# Mean nearest-neighbour distance, elastic constant C13 and Poisson's ratio for crystals that contain magnesium

The table lists mean nearest-neighbour distance, elastic constant C13 and Poisson's ratio for 8 crystals that contain magnesium, calculated with r2SCAN+D3(BJ) in VASP.

| crystal | structure | mean nearest-neighbour distance (Å) | C13 (GPa) | Poisson's ratio |
|---|---|---|---|---|
| MgSiAs2 | I-42d | 2.412 | 57.24 | 0.296 |
| Mg3P2 | P-3m1 | 2.563 | 32.94 | 0.290 |
| MgSnAs2 | I-42d | 2.602 | 46.35 | 0.306 |
| MgBr2 | CdI2 type | 2.663 | 7.12 | 0.247 |
| Mg2SeS | P-4m2 | 2.475 | 50.67 | 0.350 |
| MgCl2 | CdI2 type | 2.490 | 8.26 | 0.255 |
| MgGeAs2 | I-42d | 2.470 | 51.73 | 0.297 |
| Mg3Sb2 | P-3m1 | 2.861 | 23.19 | 0.308 |

As a tendency, elastic constant C13 is lower in crystals whose mean nearest-neighbour distance is larger. One exception: MgSnAs2, with mean nearest-neighbour distance 2.602 Å, has an elastic constant C13 of 46.35 GPa, while MgCl2, with mean nearest-neighbour distance 2.490 Å, has 8.26 GPa. So MgSnAs2 has the larger mean nearest-neighbour distance but its elastic constant C13 is higher. The mean nearest-neighbour distance of Mg2SeS (2.475 Å) is close to that of MgCl2 (2.490 Å). Their elastic constants C13 differ clearly: 50.67 GPa against 8.26 GPa. Of the crystals listed, MgSiAs2 has the highest elastic constant C13 and MgBr2 the lowest. Down one group, with the other element fixed, the elastic constant C13 decreases step by step: MgSiAs2 57.24 GPa, MgGeAs2 51.73 GPa, MgSnAs2 46.35 GPa.